**A computational survey of density of states near the Fermi level and Fermi velocity in crystals with the fluorite structure**

The density of states near the Fermi level and Fermi velocity of 12 crystals with the fluorite structure were determined by WC calculations in FLEUR and are presented below. The geometries used here were obtained from an earlier relaxation with PBEsol. The mean atomic mass is not a computed quantity but follows directly from the chemical formula.

| crystal | DOS within 0.2 eV of the Fermi level (states/eV per atom) | mean Fermi velocity (×10⁵ m/s) | mean atomic mass (u) |
|---|---|---|---|
| LuH2 | 0.193 | 7.167 | 59 |
| ScH2 | 0.235 | 5.604 | 16 |
| LaH2 | 0.318 | 5.083 | 47 |
| TaH2 | 0.359 | 5.455 | 61 |
| VH2 | 0.456 | 3.534 | 18 |
| RhO2 | 0.466 | 4.541 | 45 |
| TiH2 | 0.567 | 1.930 | 17 |
| HfSi2 | 0.757 | 5.199 | 78 |
| MoSi2 | 0.782 | 4.258 | 51 |
| IrMo2 | 0.989 | 3.766 | 128 |
| NiW2 | 1.211 | 3.936 | 142 |
| CoMo2 | 1.295 | 3.357 | 84 |

In general, the density of states near the Fermi level is lower where the Fermi velocity is higher, although the relation is not strict. One departure from the trend concerns NiW2 and TiH2: the Fermi velocity of NiW2 is higher (3.936 ×10⁵ m/s versus 1.930 ×10⁵ m/s), yet its density of states near the Fermi level (1.211 states/eV per atom) is higher than that of TiH2 (0.567 states/eV per atom). Averaged over the 6 crystals that contain hydrogen, the density of states near the Fermi level is 0.355 states/eV per atom. The other crystals average 0.917 states/eV per atom. Of all entries, CoMo2 shows the highest density of states near the Fermi level, 1.295 states/eV per atom, whereas the density of states near the Fermi level of LuH2, 0.193 states/eV per atom, is the lowest.